For this table I ran GPAW 26.7.0 with r2SCAN on 13 films with (100) faces that contain sulfur and took their band gap and surface energy from the output.

| crystal | crystal structure | film | band gap (eV) | surface energy (J/m²) |
|---|---|---|---|---|
| RbKS3(100) | Cmc2_1 | 7.4 Å | 2.0 | 0.3 |
| Zn3TeSeS(100) | Imm2 | 4.0 Å | 2.4 | 0.3 |
| ZnCd2SeS2(100) | I-4m2 | 4.1 Å | 2.3 | 0.4 |
| Zn2CdSeS2(100) | I-4m2 | 4.0 Å | 2.6 | 0.4 |
| Cu2GeS3(100) | Imm2 | 9.4 Å | 0.4 | 0.4 |
| Cu2GeTeS2(100) | Imm2 | 5.9 Å | 0.0 | 0.4 |
| Cd3SeS2(100) | Imm2 | 8.4 Å | 2.0 | 0.4 |
| BaTeS2(100) | P-42_1m | 3.6 Å | 1.2 | 0.5 |
| Cd5Se4S(100) | Immm | 7.9 Å | 0.5 | 0.6 |
| Mg2SeS(100) | Pmmn | 9.4 Å | 1.7 | 0.9 |
| Pd4S(100) | P-42_1c | 10.2 Å | 0.0 | 1.4 |
| ZrSiS(100) | P4/nmm | 8.8 Å | 0.0 | 1.8 |
| FeS2(100) | Pnnm | 11.0 Å | 0.0 | 2.1 |

Split by whether they contain zinc, the crystals give mean band gaps of 2.4 eV (those 3) and 0.8 eV (the rest). I see a general trend: a higher surface energy usually comes with a smaller band gap. I'd point out Mg2SeS(100) and Cu2GeTeS2(100) as a counterexample. Mg2SeS(100) has a surface energy of 0.9 J/m² and Cu2GeTeS2(100) one of 0.4 J/m², while their band gaps are 1.7 eV and 0.0 eV, so the band gap of Mg2SeS(100) is larger.